The Young's modulus and volume per atom of crystals that contain silicon

The table below holds the Young's modulus and volume per atom of 10 crystals that contain silicon, obtained from PBE calculations performed in GPAW 26.7.0.

| crystal | structure | Young's modulus (GPa) | volume per atom (Å³) |
|---|---|---|---|
| SiGe5N8 | F-43m | 421.61 | 10.0 |
| VWSi2Ge2 | Cmmm | 333.37 | 14.2 |
| SiSnC2 | P3m1 | 276.50 | 13.4 |
| Si2Ge | I4_1/amd | 139.33 | 21.5 |
| SiO2 | Fd-3m | 138.62 | 17.6 |
| Si7Sn | P-4m2 | 131.28 | 22.2 |
| Si4GeSn | I-4m2 | 121.11 | 23.3 |
| Si3Sn | P3m1 | 108.06 | 24.0 |
| SrSi2 | CdI2 type | 82.98 | 23.8 |
| Ba6SiGeI4 | Fdd2 | 26.04 | 45.3 |

In most cases, the volume per atom is smaller where the Young's modulus is higher. Compared with SiSnC2, VWSi2Ge2 has a higher Young's modulus, 333.37 GPa against 276.50 GPa, and nevertheless a larger volume per atom, 14.2 Å³ against 13.4 Å³. The largest volume per atom belongs to Ba6SiGeI4 (45.3 Å³), the smallest to SiGe5N8 (10.0 Å³).